# Formation energy, transverse speed of sound, mean nearest-neighbour distance and Poisson's ratio of crystals that contain oxygen

For 7 crystals that contain oxygen, the formation energy, transverse speed of sound, mean nearest-neighbour distance and Poisson's ratio were computed at the r2SCAN level with VASP 6.6.1. The results are collected in the table.

```
crystal           structure  formation energy (eV/atom)  transverse speed of sound (km/s)  mean nearest-neighbour distance (Å)  Poisson's ratio
CaSnO3     cubic perovskite                     −2.3937                             4.264                                 2.18           0.2656
GeSnO4                 Pmmm                     −1.7914                             4.159                                 1.95           0.2897
AlBiO3                  R3c                     −2.3360                             3.021                                 1.96           0.2655
HfO2                 Pca2_1                     −3.9070                             3.405                                 2.05           0.2723
Sr6SiGeO2            P4/mmm                     −1.5413                             3.139                                 2.73           0.1829
IrRuO4               I4_1md                     −1.0941                             3.367                                 1.95           0.3380
KTaO2              P6_3/mmc                     −2.3128                             3.535                                 2.27           0.2370
```

- The Poisson's ratio ranges from 0.1829 for Sr6SiGeO2 to 0.3380 for IrRuO4.
- The Poisson's ratio is mostly lower where the mean nearest-neighbour distance is larger.
- An exception is formed by CaSnO3 and AlBiO3: the mean nearest-neighbour distance of CaSnO3 (2.18 Å) is larger than that of AlBiO3 (1.96 Å), yet its Poisson's ratio (0.2656) is higher than that of AlBiO3 (0.2655).